### Mean nearest-neighbour distance and in-plane Young's modulus of sheets that contain germanium

The table holds the mean nearest-neighbour distance and in-plane Young's modulus of 14 sheets that contain germanium. All values are my own calculations with PET-OMat-S, run in UPET.

| crystal | mean nearest-neighbour distance (Å) | in-plane Young's modulus (N/m) |
|---|---|---|
| GeC | 1.868 | 143 |
| Ge3SnC4 | 1.895 | 129 |
| GeSnC2 | 1.918 | 115 |
| GeSn3C4 | 1.967 | 103 |
| SiGeCS | 1.973 | 81 |
| GeBTe | 2.163 | 100 |
| GeSn2S6 | 2.480 | 67 |
| GeSe | 2.537 | 25 |
| GaGeTe | 2.550 | 90 |
| GeSe2 | 2.588 | 53 |
| GeSb2S4 | 2.661 | 69 |
| GeSb2Se4 | 2.791 | 55 |
| GeSn2Te6 | 2.882 | 17 |
| GeBi2Te4 | 3.044 | 63 |

The in-plane Young's modulus ranges from 17 N/m for GeSn2Te6 to 143 N/m for GeC. Crystals with a higher in-plane Young's modulus mostly have a smaller mean nearest-neighbour distance, though not without exceptions. Compare GeSb2S4 with GeSe: the first has the higher in-plane Young's modulus (69 N/m against 25 N/m) and still the larger mean nearest-neighbour distance (2.661 Å against 2.537 Å). A further exception appears when I compare GaGeTe with GeSn2S6. GaGeTe has the higher in-plane Young's modulus of the two, 90 N/m against 67 N/m, yet the mean nearest-neighbour distance of GaGeTe is larger, with 2.550 Å against 2.480 Å for GeSn2S6.